## Films with (10-10) faces: band gap and electron affinity

The band gap and electron affinity shown for these 13 films with (10-10) faces come from PBEsol calculations run in ABINIT.

\begin{tabular}{lrrrr}
\hline
crystal & crystal structure & film & band gap (eV) & electron affinity (eV) \\
\hline
LiAgF2(10-10) & R-3m & 5.1 Å & 1.3 & 4.48 \\
Li3P(10-10) & P6\_3/mmc & 10.9 Å & 0.4 & 3.44 \\
Sr2MgH5I(10-10) & – & 9 Å, I at the surface & 1.8 & 3.19 \\
Si(10-10) & P6\_3/mmc & 13.3 Å, H-capped & 0.6 & 3.89 \\
LiBr(10-10) & wurtzite & 3.6 Å & 5.4 & 1.87 \\
Sr2MgH5Br(10-10) & – & 9 Å, Br at the surface & 2.0 & 2.47 \\
Sr2MgH5Cl(10-10) & – & 9 Å, Cl at the surface & 2.1 & 1.87 \\
Sr2MgH6(10-10) & – & 9 Å, H at the surface & 1.5 & 1.25 \\
BP(10-10) & wurtzite & 11.0 Å & 0.4 & 4.55 \\
TiSiC2(10-10) & P6\_3mc & 14.0 Å & 0.5 & 4.38 \\
Al5InSeC3S2(10-10) & – & 10 Å, In at the surface & 0.9 & 3.69 \\
GaP(10-10) & wurtzite & 10.0 Å & 1.3 & 3.89 \\
Li3N(10-10) & P6/mmm & 12.5 Å & 0.9 & 1.89 \\
\hline
\end{tabular}

At 4.55 eV, the electron affinity of BP(10-10) is the largest in the table. That of Sr2MgH6(10-10), at 1.25 eV, is the smallest. A larger electron affinity mostly goes with a smaller band gap.

Compared with Li3P(10-10), LiAgF2(10-10) has the larger electron affinity (4.48 eV against 3.44 eV) and still the larger band gap (1.3 eV against 0.4 eV). The 4 crystals that contain magnesium have a mean electron affinity of 2.20 eV. The others average 3.56 eV.